Computed work function and density of states near the Fermi level across films with (001) faces

Calculations with r2SCAN in VASP give the work function and density of states near the Fermi level shown here. The set holds 10 films with (001) faces. Structure relaxation was done separately, with PBEsol.

| crystal | crystal structure | film | work function (eV) | DOS within 0.2 eV of the Fermi level (states/eV per atom) |
|---|---|---|---|---|
| CuRu(001) | – | 7 Å, Ru at the surface | 5.318 | 1.054 |
| CoNiSiGe(001) | P2_1/m | 17.5 Å | 4.610 | 0.400 |
| Hf3Ta2Si10(001) | – | 9 Å, Ta at the surface | 4.482 | 0.309 |
| WMo(001) | P2_1/m | 10.3 Å | 4.240 | 0.679 |
| Al5Co(001) | – | 13 Å, Al at the surface | 4.129 | 0.504 |
| Ti(001) | fcc | 8.1 Å | 4.120 | 1.613 |
| LuBi(001) | rock salt | 15.3 Å | 4.007 | 0.105 |
| Ti2WSi6(001) | C222 | 19.4 Å | 3.743 | 0.482 |
| LaMg2Ni(001) | Cmcm | 4.1 Å | 3.219 | 0.866 |
| ZrTi4N5(001) | I4/m | 8.6 Å | 2.473 | 0.452 |

Compare work function with density of states near the Fermi level. No clear pattern emerges in this table. The largest work function belongs to CuRu(001) (5.318 eV). The smallest work function belongs to ZrTi4N5(001) (2.473 eV).